The table lists the minimum direct gaps of 8 crystals that contain oxygen, calculated with PBE in CP2K 2026.2. Structural relaxation was done separately, with PBEsol, prior to these calculations. No calculation is needed for the mean atomic mass, which follows from the formula.

| crystal | structure | minimum direct gap (eV) | mean atomic mass (u) |
|---|---|---|---|
| NaRePb2O6 | Fm-3m | 1.5 | 72 |
| CsLiTa2O6 | P4/mmm | 2.2 | 60 |
| La2YAlO6 | P4/mmm | 1.7 | 49 |
| MnRh2O4 | spinel | 0.8 | 46 |
| TiSnO3 | R-3 | 1.5 | 43 |
| CrIn2O6 | P-31m | 0.6 | 42 |
| AlInCu2O4 | P2/m | 1.1 | 42 |
| Zr2TiGeO8 | C222 | 3.0 | 36 |

Of all entries, Zr2TiGeO8 has the largest minimum direct gap (3.0 eV). The smallest belongs to CrIn2O6 (0.6 eV). In this table, the mean atomic mass and the minimum direct gap show no clear relation.